# Surface energy and mean nearest-neighbour distance of films with (111) faces that contain platinum

We look at the surface energy and mean nearest-neighbour distance of 11 films with (111) faces that contain platinum. The numbers are calculated, not measured. The method is MACE-MPA-0, and the program is MACE 0.3.16.

```
crystal,crystal structure,film,surface energy (J/m²),mean nearest-neighbour distance (Å)
MnPt3(111),Cu3Au type,11.3 Å,1.686,2.7576
PtSn2(111),fluorite,14.9 Å,0.522,2.8118
Fe3Pt(111),Cu3Au type,8.6 Å,1.787,2.5957
K2PtCl6(111),Fm-3m,11.5 Å,0.059,2.5936
PtS2(111),Pa-3,10.1 Å,0.197,2.2997
PdPt3(111),Cu3Au type,6.9 Å,1.535,2.7958
AuPt3(111),Cu3Au type,6.9 Å,1.255,2.8008
Pt(111),fcc,6.9 Å,1.565,2.8119
ZnPt3(111),Cu3Au type,8.9 Å,1.452,2.7392
Cu3Pt(111),Cu3Au type,6.5 Å,1.292,2.6120
Ni3Pt(111),Cu3Au type,8.3 Å,1.857,2.5420
```

In this table, knowing the surface energy of a crystal tells us little about its mean nearest-neighbour distance. Ni3Pt(111) has the highest surface energy here, 1.857 J/m². K2PtCl6(111) has the lowest, 0.059 J/m².